## Computed band gap and energy above the bulk of sheets that contain sulfur

The table lists band gap and energy above the bulk for 12 sheets that contain sulfur. All values were calculated with LDA in CP2K.

```json
[
  {"crystal": "LaBiS2O", "form": "2 layers", "band gap (eV)": 0.59, "energy above the bulk (J/m²)": 0.53},
  {"crystal": "TiMoS4", "form": "2 layers", "band gap (eV)": 0.00, "energy above the bulk (J/m²)": 0.43},
  {"crystal": "CoMoSe2S2", "form": "2 layers", "band gap (eV)": 0.00, "energy above the bulk (J/m²)": 0.40},
  {"crystal": "MoSeS", "form": "4 layers", "band gap (eV)": 0.00, "energy above the bulk (J/m²)": 0.39},
  {"crystal": "VSnS4", "form": "single layer", "band gap (eV)": 0.00, "energy above the bulk (J/m²)": 0.36},
  {"crystal": "ZrS2", "form": "5 layers", "band gap (eV)": 0.63, "energy above the bulk (J/m²)": 0.31},
  {"crystal": "Bi4Se5S", "form": "single layer", "band gap (eV)": 0.80, "energy above the bulk (J/m²)": 0.28},
  {"crystal": "Sn2SeS3", "form": "2 layers", "band gap (eV)": 0.99, "energy above the bulk (J/m²)": 0.22},
  {"crystal": "GaTlSeS", "form": "4 layers", "band gap (eV)": 0.00, "energy above the bulk (J/m²)": 0.20},
  {"crystal": "InS", "form": "single layer", "band gap (eV)": 1.90, "energy above the bulk (J/m²)": 0.18},
  {"crystal": "GaS", "form": "2 layers", "band gap (eV)": 1.94, "energy above the bulk (J/m²)": 0.17},
  {"crystal": "Ga2SeS", "form": "3 layers", "band gap (eV)": 1.32, "energy above the bulk (J/m²)": 0.16}
]
```

On the whole, energy above the bulk runs against band gap: where the band gap is larger, the energy above the bulk tends to be lower. Compare LaBiS2O with MoSeS. LaBiS2O has the larger band gap, 0.59 eV against 0.00 eV, and still its energy above the bulk of 0.53 J/m² is higher than the 0.39 J/m² of MoSeS. Split by whether they contain molybdenum, the crystals differ in mean band gap: 0.00 eV for those 3, 0.91 eV for the others.